Point defects in crystals that contain molybdenum: density of states near the Fermi level and outward shift of the neighbours

We calculated the density of states near the Fermi level and outward shift of the neighbours of 10 point defects in crystals that contain molybdenum. The method was rev-vdW-DF2, and the program was VASP 6.6.1.

| crystal | crystal structure | defect | DOS within 0.4 eV of the Fermi level (states/eV per atom) | mean outward shift of neighbours (Å) |
|---|---|---|---|---|
| VReMo2S8 | Pmm2 | Mo-on-S antisite (next to 2 Mo and 1 Re), cell of 24 atoms | 0.30 | -0.134 |
| VMoTe3Se | P3m1 | Mo-on-Te antisite (site 3 of 3), cell of 24 atoms | 0.62 | -0.175 |
| TaMo3Se4S4 | P3m1 | Se vacancy (site 2 of 4), cell of 35 atoms | 0.25 | -0.011 |
| TaMoTeSe3 | P3m1 | Mo-on-Se antisite (site 1 of 3), cell of 24 atoms | 0.30 | -0.204 |
| TiTa2MoS8 | Pmm2 | Mo-on-Ta antisite (site 2 of 2), cell of 24 atoms | 0.59 | -0.029 |
| TiMoS4 | P-6m2 | S-on-Ti antisite, cell of 24 atoms | 0.10 | -0.044 |
| TaMoSeS3 | P3m1 | Ta vacancy, cell of 23 atoms | 0.33 | 0.042 |
| TaMoTe2S2 | P-6m2 | Te vacancy, cell of 23 atoms | 0.37 | -0.203 |
| Nb2WMoS8 | Pmm2 | Mo-on-S antisite (site 4 of 4), cell of 24 atoms | 0.45 | -0.034 |
| Nb2WMoSe8 | Pmm2 | Se vacancy (next to 2 Mo and 1 Nb), cell of 23 atoms | 0.50 | -0.109 |

Of all crystals listed, the Ta vacancy in TaMoSeS3 has the largest outward shift of the neighbours (0.042 Å). The Mo-on-Se antisite in TaMoTeSe3 has the smallest outward shift of the neighbours (-0.204 Å). Within this set, the outward shift of the neighbours does not follow the density of states near the Fermi level in any evident way. Averaged over the 3 crystals that contain tellurium, the outward shift of the neighbours is -0.194 Å. Averaged over the rest, it is -0.046 Å.